# Tin-doped crystals: density of states near the Fermi level and substitution energy

Using VASP with PBE, we calculated the density of states near the Fermi level and substitution energy of 18 tin-doped crystals. The table summarises these values.

| crystal | crystal structure | defect | DOS within 0.4 eV of the Fermi level (states/eV per atom) | substitution energy (eV) |
|---|---|---|---|---|
| AlCu | R-3m | Sn-doped, cell of 32 atoms | 0.33 | 1.00 |
| Pt3SiGe | Cmcm | Sn-doped, cell of 30 atoms | 0.33 | 0.18 |
| Cd | hcp | Sn-doped, +2% biaxial strain in the (0001) plane, cell of 36 atoms | 0.37 | 0.28 |
| NbAl2Ni | I-4m2 | Sn-doped, cell of 36 atoms | 0.84 | 0.95 |
| HfTi2N3 | P-3m1 | Sn-doped, cell of 24 atoms | 0.38 | 6.46 |
| WSiGe | I4mm | Sn-doped, cell of 27 atoms | 0.22 | 1.18 |
| AlPt | P2_13 | Sn-doped, cell of 32 atoms | 0.14 | 1.72 |
| Ta | bcc | Sn-doped, cell of 32 atoms | 1.20 | 0.05 |
| HfC | P6_3/mmc | Sn-doped, cell of 32 atoms | 0.10 | 4.27 |
| Ga3Te4 | Fd-3m | Sn-doped, cell of 28 atoms | 0.36 | 0.09 |
| PdSi | P2_13 | Sn-doped, cell of 32 atoms | 0.38 | 0.30 |
| ZrHfAs2 | P-6m2 | Sn-doped, cell of 32 atoms | 0.35 | 1.61 |
| TiAlGa | I-4m2 | Sn-doped, cell of 24 atoms | 0.48 | 1.07 |
| TiN | rock salt | Sn-doped, cell of 32 atoms | 0.39 | 6.52 |
| CrH2 | fluorite | Sn-doped, cell of 24 atoms | 0.41 | 2.72 |
| CrSb2 | Pnnm | Sn-doped, cell of 24 atoms | 0.48 | 0.31 |
| PtSb2 | Pa-3 | Sn-doped, cell of 24 atoms | 0.27 | 0.22 |
| SrAg2Si2 | I4/mmm | Sn-doped, cell of 25 atoms | 0.32 | 0.05 |

Averaged over the 3 crystals that contain titanium, the substitution energy is 4.68 eV, compared with 1.00 eV for the remaining crystals. Knowing the density of states near the Fermi level of a crystal here tells us little about its substitution energy. For these energies, the defects are neutral and the pure elements serve as the source and sink of atoms.